Distance to the site's neighbours, substitution energy and change in volume per atom of antimony-doped crystals

Below are 10 antimony-doped crystals. For each, distance to the site's neighbours, substitution energy and change in volume per atom were calculated with PBEsol, using VASP 6.6.1.

| crystal | crystal structure | defect | mean distance to neighbours (Å) | substitution energy (eV) | change in volume (%) |
|---|---|---|---|---|---|
| Ti2P | P-62m | Sb-doped, cell of 27 atoms | 2.73 | 2.1 | 2.971 |
| CdPb3Te4 | R-3m | Sb-doped, cell of 32 atoms | 3.08 | 0.7 | 0.691 |
| Mg5ZnO6 | Cmmm | Sb-doped, cell of 24 atoms | 2.29 | 7.6 | 8.695 |
| ZnS | zinc blende | Sb-doped, cell of 32 atoms | 2.53 | 3.3 | 2.438 |
| Ba2ZnGe2O7 | P-42_1m | Sb-doped, cell of 24 atoms | 1.98 | 2.5 | 1.733 |
| NiO | R-3m | Sb-doped, cell of 28 atoms | 2.26 | 1.3 | 5.039 |
| Al4AsP3 | R3m | Sb-doped, cell of 32 atoms | 2.57 | 1.1 | 1.632 |
| Si7C | R3 | Sb-doped, cell of 32 atoms | 2.19 | 1.7 | 2.089 |
| MgF2 | P4_2/mnm | Sb-doped, −2.4% biaxial strain in the (001) plane, cell of 24 atoms | 2.28 | 7.6 | 5.584 |
| Cd5HgTe3S3 | P3m1 | Sb-doped, cell of 36 atoms | 2.74 | 1.4 | -0.235 |

3 crystals contain zinc. Their mean substitution energy is 4.5 eV. For the others it is 2.3 eV. Where the change in volume per atom is larger, the substitution energy is mostly higher too. Sb-doped NiO does not follow this. Its change in volume per atom is larger than that of Sb-doped Ba2ZnGe2O7, 5.039 % against 1.733 %. Yet its substitution energy is lower: 1.3 eV against 2.5 eV. Sb-doped Al4AsP3 and Sb-doped Cd5HgTe3S3 form a further exception. Sb-doped Al4AsP3 has the larger change in volume per atom (1.632 %, with -0.235 % for Sb-doped Cd5HgTe3S3). Its substitution energy is nevertheless lower (1.1 eV, with 1.4 eV for Sb-doped Cd5HgTe3S3).